Below are calculated values of the mean nearest-neighbour distance, maximum atomic spin moment and formation energy for 8 crystals of space group Immm. The method throughout was r2SCAN, run in the unnamed plane-wave code. Whether every crystal here can actually be made is not something these calculations tell us. Some are known only on paper.

```
crystal      mean nearest-neighbour distance (Å)  max. spin moment of an atom (μB)  formation energy (eV/atom)
BaSrCo6O8                                   1.98                             2.287                       -1.43
AlIn2Fe3Co6                                 2.47                             3.047                       -0.11
Al2InFe3Co6                                 2.44                             2.996                       -0.25
Ti3WO8                                      1.96                             0.589                       -2.98
Sr2FeO3                                     2.16                             3.478                       -2.48
BaY2NiO5                                    2.21                             1.625                       -3.05
Ti3VO8                                      1.93                             0.853                       -3.13
Ti2CrN3                                     2.08                             2.241                       -1.55
```

Maximum atomic spin moment and mean nearest-neighbour distance broadly go together here: a larger maximum atomic spin moment usually comes with a larger mean nearest-neighbour distance. BaSrCo6O8 goes against this: its maximum atomic spin moment is larger than that of BaY2NiO5 (2.287 μB against 1.625 μB), yet its mean nearest-neighbour distance is smaller (1.98 Å against 2.21 Å). Of the crystals listed, Sr2FeO3 has the largest maximum atomic spin moment, at 3.478 μB, whilst Ti3WO8 has the smallest, at 0.589 μB.